# Values of band gap, effective hole mass and formation energy across crystals that contain indium

The table below holds the band gap, effective hole mass and formation energy of 12 crystals that contain indium, obtained from PBE calculations performed in VASP. The mean atomic mass is not a calculated result but follows from the chemical formula.

```
crystal,band gap (eV),mean atomic mass (u),hole mass (mₑ),formation energy (eV/atom)
AlInO3 (R-3),2.4,37.96,1.94,-2.2422
CrInH2O4 (Pm),1.4,29.10,2.85,-1.4804
CsInCl2 (Cmcm),2.0,79.66,0.73,-1.3803
Y2Sc2InN5 (C2/m),0.7,45.26,0.52,-1.3555
Cs2InBiBr4Cl2 (I4/mmm),0.9,98.01,0.11,-1.3449
Sc3Ga2InN6 (C2),1.7,39.43,0.47,-0.8407
Al3In2P5 (R3m),1.4,46.55,0.28,-0.4422
Sc3In3B2N8 (P3m1),0.4,38.31,0.48,-0.3961
AlGa4In3P8 (Pm),1.0,56.13,0.19,-0.3575
AlIn2BN4 (I-42m),0.8,40.43,0.28,-0.2817
GaIn5P6 (P-4m2),0.5,69.14,0.11,-0.2504
GaIn4P5 (R3m),0.4,68.39,0.11,-0.2494
```

In most cases, the formation energy is lower where the effective hole mass is larger. AlIn2BN4 departs from this trend: its effective hole mass of 0.28 mₑ exceeds the 0.11 mₑ of Cs2InBiBr4Cl2, yet its formation energy of −0.2817 eV/atom is higher than the −1.3449 eV/atom of Cs2InBiBr4Cl2. The mean effective hole mass is 0.17 mₑ among the 4 crystals that contain phosphorus and 0.92 mₑ among the others.